Each row is one of 11 crystals that contain lanthanum. The columns hold elastic constant C12 and basal-plane Drude plasma energy. The values come from PBEsol calculations run in VASP.

| crystal | structure | C12 (GPa) | basal-plane Drude plasma energy (eV) |
|---|---|---|---|
| LaCo2Si2 | I4/mmm | 84 | 3.28 |
| LaC2 | I4/mmm | 93 | 5.41 |
| LaRu2As2 | I4/mmm | 117 | 2.72 |
| LaNi2B2C | I4/mmm | 124 | 5.06 |
| LaGa3Pt | I4mm | 66 | 4.71 |
| LaGa2 | P6/mmm | 41 | 4.17 |
| LaHfN2 | R-3m | 90 | 5.67 |
| LaNi2Si2 | I4/mmm | 79 | 4.26 |
| LaRuC | P4/nmm | 79 | 3.50 |
| LaGa3Rh | I4mm | 57 | 5.33 |
| LaRu2P2 | I4/mmm | 123 | 3.74 |

The basal-plane Drude plasma energies and the elastic constants C12 in this table are not clearly related. The elastic constant C12 ranges from 41 GPa for LaGa2 to 124 GPa for LaNi2B2C. LaC2 and LaGa3Rh share almost the same basal-plane Drude plasma energy: 5.41 eV against 5.33 eV. Their elastic constant C12 differs clearly: 93 GPa against 57 GPa. The mean elastic constant C12 is 55 GPa for the 3 crystals that contain gallium. For the remaining crystals it is 99 GPa.